**The minimum direct gap, lattice parameter c and maximum atomic spin moment of crystals of space group R3c**

The table lists the minimum direct gap, lattice parameter c and maximum atomic spin moment of 8 crystals of space group R3c, calculated with PBEsol in VASP.

```
crystal  minimum direct gap (eV)    c (Å)  max. spin moment of an atom (μB)
CrBiO3                     1.263  13.2997                             2.624
CrSbO3                     1.476  13.5453                             2.630
ScCrO3                     1.502  13.6034                             2.572
TiNiO3                     1.012  13.8586                             1.355
NiSnO3                     0.231  13.9328                             1.387
TiVO3                      0.492  14.0603                             1.648
HfNiO3                     1.250  14.3059                             1.383
ZrNiO3                     1.226  14.3235                             1.370
```

There is a general trend in the table. When the lattice parameter c is larger, the maximum atomic spin moment is in most cases smaller. Not every pair follows the tendency. TiVO3 has the larger lattice parameter c (14.0603 Å, compared with 13.8586 Å for TiNiO3), yet its maximum atomic spin moment is larger (1.648 μB, compared with 1.355 μB). A mean maximum atomic spin moment of 2.609 μB is found for the 3 crystals that contain chromium, against 1.429 μB for the remaining ones.